The density of states near the Fermi level and degree of spin polarisation near the Fermi level in this table belong to 10 crystals that contain titanium and result from calculations with PBEsol in SIESTA 5.4.2. The structures come from an earlier relaxation with r2SCAN, not with the method used here.

| crystal | DOS within 0.2 eV of the Fermi level (states/eV per atom) | degree of spin polarisation (%) |
|---|---|---|
| TiTaCoRu (P4mm) | 0.8 | 9.51 |
| TiBO3 (R-3c) | 0.6 | 100.00 |
| TiRuO4 (Cmmm) | 0.6 | 38.58 |
| La2TiCoO6 (Fm-3m) | 0.5 | 76.18 |
| Y3TiO6 (P-62m) | 0.5 | 71.23 |
| TiFeO3 (R-3) | 0.4 | 100.00 |
| TiCrSiC3 (P3m1) | 0.4 | 11.86 |
| TiRuPb2O6 (I4/m) | 0.3 | 55.08 |
| Ti3CrCN3 (Cm) | 0.3 | 49.59 |
| Ba2TiVO6 (P4/mmm) | 0.2 | 68.18 |

Split the table into the 7 crystals that contain oxygen and the rest. The mean degree of spin polarisation near the Fermi level is 72.75 % in the first group and 23.65 % in the second. Knowing the degree of spin polarisation near the Fermi level of a crystal here tells you little about its density of states near the Fermi level.